**Band gaps of crystals that contain tellurium**

We calculated band gaps for 10 crystals that contain tellurium with PBE0, using VASP, and put the results in the table below. Before any of this, the crystal structures were relaxed using PBEsol. The mean atomic mass follows directly from the chemical formula, so no calculation was needed for it.

```
crystal         structure  mean atomic mass (u)  band gap (eV)
PbTe             P6_3/mmc                 167.4            2.2
Sc2GeTe2Se2          Imm2                  82.2            1.6
TaNbTe8              P422                 129.5            0.0
ZnCdTeSe             Pmm2                  96.1            2.2
Na2Te        antifluorite                  57.9            3.5
Li2Te        antifluorite                  47.2            3.8
K2Te         antifluorite                  68.6            3.7
GeSn3Te4              R3m                 117.4            0.9
Li2AlGaTe4             Pc                  77.6            3.3
ZnTe               P6_3mc                  96.5            3.0
```

Mean atomic mass and band gap mostly pull in opposite directions in this table. It doesn't hold for PbTe compared with GeSn3Te4. Its mean atomic mass is higher (167.4 u against 117.4 u), yet its band gap, at 2.2 eV, is larger than that of GeSn3Te4, at 0.9 eV. Li2Te has the largest band gap here, 3.8 eV. At the other end is TaNbTe8, with 0.0 eV. Here band gap neither rises nor falls all the way as one element moves down its group: Li2Te 3.8 eV, Na2Te 3.5 eV, K2Te 3.7 eV.